Here we look at 8 crystals of space group P4/mmm. For each one, PET-OMAD-S calculations in UPET 0.3.1 gave the density, longitudinal speed of sound and mean nearest-neighbour distance shown in the table.

```
crystal   density (g/cm³)  longitudinal speed of sound (km/s)  mean nearest-neighbour distance (Å)
Li6MgZn              1.53                               4.550                               2.8100
Ti2TaRu3            11.01                               5.546                               2.6562
BaCaS2               3.61                               5.025                               3.0255
WTeO6                5.90                               7.359                               1.9111
TaNbW2              16.11                               4.349                               2.7794
Rb2BrCl              3.15                               2.815                               3.3538
GaPt6Bi             18.83                               3.686                               2.7552
YMg2SbC              4.67                               5.857                               2.4441
```

As a rule, the larger the mean nearest-neighbour distance, the lower the longitudinal speed of sound, though not without exceptions. Not every pair follows this. For BaCaS2 and GaPt6Bi the mean nearest-neighbour distance is 3.0255 Å and 2.7552 Å, and the longitudinal speed of sound is 5.025 km/s and 3.686 km/s, so BaCaS2 has the larger mean nearest-neighbour distance but the higher longitudinal speed of sound. Among these crystals, Rb2BrCl has the lowest longitudinal speed of sound (2.815 km/s) and WTeO6 the highest (7.359 km/s).